# Results for crystals that contain aluminium: elastic constant C12, band gap, elastic constant C11 and shear modulus

Here we have 6 crystals that contain aluminium. Their elastic constant C12, band gap, elastic constant C11 and shear modulus were computed with LDA, using the unnamed code.

```
crystal             C12 (GPa)  band gap (eV)  C11 (GPa)  shear modulus (GPa)
AlFe7 (I4/mmm)             78           0.00        410                  107
YAl3N4 (Pm-3m)            131           1.47        408                  174
Al3InN4 (Pm-3m)           169           1.98        404                  177
LaScAl2O6 (P4/mmm)        157           2.00        393                  135
AlRu2Mo (Heusler)         228           0.00        380                  100
Al4PN3 (P-43m)            127           0.00        234                   86
```

The band gap hardly separates Al3InN4 (1.98 eV) from LaScAl2O6 (2.00 eV), while the shear modulus does: 177 GPa for Al3InN4, 135 GPa for LaScAl2O6. On the whole, the shear modulus follows the band gap: a crystal with a larger band gap usually has a higher shear modulus. Look at LaScAl2O6 and YAl3N4 to see that the rule is not strict: LaScAl2O6 has a larger band gap (2.00 eV against 1.47 eV), but a lower shear modulus (135 GPa against 174 GPa).